# A comparison of band gaps across crystals of space group P3m1

For 20 crystals of space group P3m1, the band gaps were calculated with r2SCAN+D3(BJ), using GPAW, and the results are collected in the following table. The structures used here are those obtained from a previous relaxation with PBEsol. Of the quantities listed, only the mean atomic mass is independent of the calculations, since it is fixed by the formula.

```
crystal     mean atomic mass (u)  band gap (eV)
GaInP2                     61.62          1.089
AlGa5PN5                   39.72          0.000
Ga3SbAsP                   72.80          0.000
AlGa2AsP2                  50.55          1.818
Ga3AsP2                    57.67          1.677
InBP2                      46.89          0.000
Zn2Cd2SeS3                 66.34          1.305
AlGaPN                     35.42          0.000
MgZnCd2O4                  47.31          0.484
AlGaBi2                   128.67          0.000
AlGaInN3                   42.26          0.837
GaBP2                      35.62          0.541
In3As2P                    87.55          0.384
AlGa2As3                   65.20          1.233
AlGaInAs3                  72.72          0.654
AlGaInSb3                  96.13          0.262
Cu5AuBr6                   82.84          0.437
AlGaInP3                   50.74          1.554
CsKGeF6                    39.85          6.915
Si2Sn                      58.29          0.339
```

The mean atomic mass and the band gap show no discernible correlation here. With a mean atomic mass of 39.72 u, AlGa5PN5 closely matches CsKGeF6 (39.85 u), but the band gap of AlGa5PN5, 0.000 eV, is clearly distinct from the 6.915 eV of CsKGeF6.

Whether all of these crystals can actually be made is not something calculations of this kind reveal, and several exist only on paper.